This brief covers 11 point defects in crystals that contain nickel. For each, it gives defect formation energy and outward shift of the neighbours. The values come from PET-OMat-S calculations run in UPET.

| crystal | crystal structure | defect | defect formation energy (eV) | mean outward shift of neighbours (Å) |
|---|---|---|---|---|
| CoNi3Si4 | Pm | Co-on-Si antisite (site 1 of 4), cell of 32 atoms | 2.1 | 0.038 |
| NiSi2 | fluorite | Si-on-Ni antisite, cell of 24 atoms | 2.3 | 0.099 |
| ThNi2 | cubic Laves | Th vacancy, cell of 23 atoms | -1.5 | -0.087 |
| NiCuSb2 | P-3m1 | Cu-on-Ni antisite, cell of 36 atoms | 0.8 | 0.043 |
| NiSbSe | P2_13 | Sb vacancy, cell of 23 atoms | 1.4 | 0.083 |
| FeNi | Fmmm | Ni-on-Fe antisite (next to 6 Fe and 6 Ni), cell of 32 atoms | -0.3 | -0.009 |
| CoNi2Si6 | P-3m1 | Si-on-Co antisite, cell of 36 atoms | 3.9 | 0.132 |
| FeNiB2 | Amm2 | B vacancy (site 2 of 2), cell of 23 atoms | 0.8 | -0.027 |
| Co2NiSi6 | P-3m1 | Si vacancy (next to 1 Co and 3 Ni), cell of 35 atoms | 1.8 | -0.076 |
| Y2NiRu3 | R-3m | Ni vacancy, cell of 23 atoms | 2.0 | 0.038 |
| NiPdGe | P4/nmm | Ni-on-Pd antisite, cell of 24 atoms | 0.8 | -0.023 |

At the top of the outward shift of the neighbours range is the Si-on-Co antisite in CoNi2Si6, with 0.132 Å. At the bottom is the Th vacancy in ThNi2, with -0.087 Å. The defect formation energy and the outward shift of the neighbours tend to rise together. Crystals with a higher defect formation energy mostly have a larger outward shift of the neighbours. The trend fails for the Si vacancy in Co2NiSi6 and the Cu-on-Ni antisite in NiCuSb2. By defect formation energy, the Si vacancy in Co2NiSi6 is ahead: 1.8 eV against 0.8 eV. By outward shift of the neighbours, the result is smaller for the Si vacancy in Co2NiSi6: -0.076 Å against 0.043 Å. The Co-on-Si antisite in CoNi3Si4 and the Sb vacancy in NiSbSe form another exception. The Co-on-Si antisite in CoNi3Si4 has the higher defect formation energy, at 2.1 eV against 1.4 eV. Yet its outward shift of the neighbours is smaller, at 0.038 Å against 0.083 Å. All defects are in the neutral state. Energies are given for exchange of atoms with the pure elements.